Here we present Fermi velocity, bulk modulus, density of states near the Fermi level and lattice parameter a for 13 crystals of the Cu3Au type, all calculated with LDA in GPAW 26.7.0.

```
crystal  mean Fermi velocity (×10⁵ m/s)  bulk modulus (GPa)  DOS within 0.2 eV of the Fermi level (states/eV per atom)   a (Å)
TaAg3                              2.08                 162                                                       1.79  4.0515
Ti3Hg                              2.33                 140                                                       1.18  4.0352
InPt3                              4.03                 244                                                       0.72  3.9598
VRh3                               4.91                 303                                                       0.59  3.7331
TaRh3                              5.46                 308                                                       0.52  3.8247
Al3Co                              5.65                 144                                                       0.36  3.7288
NiW3                               5.68                 308                                                       0.75  3.8299
AgMo3                              6.42                 257                                                       0.60  3.9160
TaHg3                              6.43                 145                                                       0.31  4.2281
LaPd3                              7.32                 144                                                       0.24  4.1179
BaBi3                              8.40                  50                                                       0.54  5.0191
Ag3Au                             10.78                 152                                                       0.26  4.0154
CdAu3                             11.77                 165                                                       0.30  4.0936
```

As a general tendency, the Fermi velocity is lower in crystals whose density of states near the Fermi level is higher. The trend does not hold for NiW3 and VRh3. Although NiW3 has the higher density of states near the Fermi level (0.75 states/eV per atom versus 0.59 states/eV per atom), its Fermi velocity of 5.68 ×10⁵ m/s is higher than the 4.91 ×10⁵ m/s of VRh3. The density of states near the Fermi level ranges from 0.24 states/eV per atom for LaPd3 to 1.79 states/eV per atom for TaAg3.